### Density and mean nearest-neighbour distance computed for a set of elemental crystals

We ran WC calculations in GPAW 26.7.0 on 6 elemental crystals and collected their density and mean nearest-neighbour distance in the table below.

| crystal | structure | density (g/cm³) | mean nearest-neighbour distance (Å) |
|---|---|---|---|
| Pb | bcc | 11.51 | 3.3864 |
| Ag | P6_3/mmc | 10.69 | 2.8713 |
| Al | P6_3/mmc | 2.74 | 2.8421 |
| Si | R-3 | 2.61 | 2.3618 |
| Sn | Imma | 7.35 | 3.0154 |
| Te | Pm-3m | 6.79 | 3.1490 |

On the whole, the mean nearest-neighbour distance goes up as the density goes up. Expect some exceptions. For Ag and Te the rule breaks down. The density is 10.69 g/cm³ for Ag and 6.79 g/cm³ for Te, while the mean nearest-neighbour distance is 2.8713 Å for Ag and 3.1490 Å for Te, so the mean nearest-neighbour distance of Ag is smaller. The highest density belongs to Pb, with 11.51 g/cm³, and the lowest density to Si, with 2.61 g/cm³.